Sheets that contain oxygen and their calculated effective electron mass, mean nearest-neighbour distance and band gap

We list 7 sheets that contain oxygen in the table below. Each row shows the effective electron mass, mean nearest-neighbour distance and band gap of one crystal. These values were computed with LDA in VASP.

| crystal | form | electron mass (mₑ) | mean nearest-neighbour distance (Å) | band gap (eV) |
|---|---|---|---|---|
| WO2 | single layer | 0.37 | 2.0277 | 1.416 |
| SnO2 | single layer | 0.35 | 2.0862 | 2.816 |
| PtO2 | single layer | 1.37 | 2.0162 | 1.639 |
| MoO3 | single layer | 0.52 | 1.7504 | 1.504 |
| Sb2IBrO2 | 2 layers | 0.23 | 2.5494 | 1.047 |
| ZrSnO4 | single layer | 0.36 | 2.0846 | 2.679 |
| HfO2 | single layer | 1.47 | 2.0723 | 4.947 |

As a rule, a larger effective electron mass goes with a smaller mean nearest-neighbour distance in this table. HfO2 and MoO3 go against this tendency. The effective electron mass of HfO2 is larger, at 1.47 mₑ against 0.52 mₑ. Yet its mean nearest-neighbour distance is larger, at 2.0723 Å against 1.7504 Å. No crystal in the table has an effective electron mass above that of HfO2, which is 1.47 mₑ. None has an effective electron mass below that of Sb2IBrO2, which is 0.23 mₑ.